### Survey of films with (110) faces: band gap, ionisation energy and electron affinity

Each of the 15 films with (110) faces in the table has its band gap, ionisation energy and electron affinity from a calculation with r2SCAN, run in VASP. The crystal structures had been relaxed with PBEsol before these calculations.

| crystal | crystal structure | film | band gap (eV) | ionisation energy (eV) | electron affinity (eV) |
|---|---|---|---|---|---|
| YbH2(110) | Pnma | 4.4 Å | 3.45 | 4.63 | 1.182 |
| BaZnF4(110) | Cmc2_1 | 4.0 Å | 5.65 | 7.16 | 1.511 |
| NaBr(110) | rock salt | 16.7 Å | 4.49 | 6.25 | 1.755 |
| AlN(110) | zinc blende | 13.9 Å | 3.23 | 5.86 | 2.626 |
| SiC(110) | zinc blende | 9.3 Å, H-capped | 2.41 | 5.31 | 2.905 |
| GeSn(110) | zinc blende | 4.3 Å, H-capped | 1.82 | 5.04 | 3.215 |
| Mg2HgSi3N6(110) | – | 10 Å, Hg at the surface | 2.49 | 5.79 | 3.305 |
| Si(110) | C2/m | 10.2 Å, H-capped | 1.64 | 5.02 | 3.381 |
| GaP(110) | zinc blende | 3.8 Å | 2.09 | 5.79 | 3.704 |
| ZrSiSeO3(110) | – | 9 Å, Se at the surface | 1.58 | 5.63 | 4.048 |
| AlSb(110) | – | 9 Å, Sb at the surface | 0.90 | 5.08 | 4.181 |
| Al2AsP(110) | – | 8 Å, P at the surface | 1.53 | 5.81 | 4.278 |
| MgSiAs2(110) | I-42d | 12.6 Å | 1.18 | 5.49 | 4.310 |
| GeS2(110) | I-42d | 11.8 Å | 2.38 | 6.91 | 4.539 |
| CdO(110) | – | 9 Å, Cd at the surface | 0.76 | 5.89 | 5.130 |

- As a rule, though not without exceptions, a larger band gap goes with a smaller electron affinity in this table.
- GeS2(110) and ZrSiSeO3(110) go against the tendency. With 2.38 eV against 1.58 eV, the band gap of GeS2(110) is larger, while its electron affinity, 4.539 eV, is larger than that of ZrSiSeO3(110), 4.048 eV.
- The band gap hardly separates SiC(110) from GeS2(110) (2.41 eV against 2.38 eV). Their electron affinities, 2.905 eV and 4.539 eV, differ clearly.
- The largest electron affinity belongs to CdO(110) (5.130 eV), the smallest electron affinity to YbH2(110) (1.182 eV).